Density of states near the Fermi level and defect formation energy across point defects in crystals that contain tungsten

Here 15 point defects in crystals that contain tungsten appear with their density of states near the Fermi level and defect formation energy, each computed with PBE+D3(BJ) using GPAW 26.7.0.

\begin{tabular}{lrrrr}
\hline
crystal & crystal structure & defect & DOS within 0.4 eV of the Fermi level (states/eV per atom) & defect formation energy (eV) \\
\hline
W2MoSnS8 & P3m1 & S-on-W antisite (site 1 of 2), cell of 36 atoms & 0.14 & 4.97 \\
TaW2MoS8 & P3m1 & W vacancy (site 2 of 2), cell of 35 atoms & 0.22 & 6.03 \\
WTeS & P3m1 & W vacancy (site 1 of 4), cell of 35 atoms & 0.23 & 2.38 \\
Ta2WMoS8 & Pmm2 & Mo-on-Ta antisite (site 1 of 2), cell of 24 atoms & 0.28 & 0.43 \\
TaWS4 & P-3m1 & S-on-Ta antisite, cell of 36 atoms & 0.28 & 5.31 \\
TaWSe2S2 & P3m1 & W-on-Ta antisite, cell of 24 atoms & 0.29 & 0.67 \\
ReWMo2Se8 & Pmm2 & Se vacancy (next to 1 Mo and 2 W), cell of 23 atoms & 0.30 & 3.17 \\
Ta2W2SeS7 & P3m1 & Se-on-S antisite (site 3 of 7), cell of 36 atoms & 0.33 & 0.62 \\
W3MoTe8 & Pm & Te vacancy (site 3 of 8), cell of 23 atoms & 0.40 & 3.14 \\
VWSe4 & P-6m2 & V-on-W antisite, cell of 24 atoms & 0.41 & -0.19 \\
Ta2W2Se3S5 & Cm & S-on-Se antisite (site 1 of 3), cell of 24 atoms & 0.43 & -0.63 \\
NbW3Se8 & Pmm2 & Se-on-W antisite (site 1 of 3), cell of 24 atoms & 0.44 & 4.44 \\
TaW3Se8 & P-6m2 & W vacancy (site 1 of 2), cell of 35 atoms & 0.44 & 4.99 \\
NbWS4 & Pmmn & Nb vacancy, cell of 23 atoms & 0.50 & 6.49 \\
NbWSe2S2 & P3m1 & W vacancy, cell of 23 atoms & 0.66 & 5.24 \\
\hline
\end{tabular}

The table reveals no clear link between the defect formation energy and the density of states near the Fermi level. The 3 crystals that contain niobium have a mean density of states near the Fermi level of 0.53 states/eV per atom, the others one of 0.31 states/eV per atom. The S-on-W antisite in W2MoSnS8 and the W vacancy in TaW3Se8 match closely in defect formation energy, 4.97 eV against 4.99 eV, but not in density of states near the Fermi level, 0.14 states/eV per atom against 0.44 states/eV per atom.

The defects are neutral, and their energies refer to atoms exchanged with the pure elements.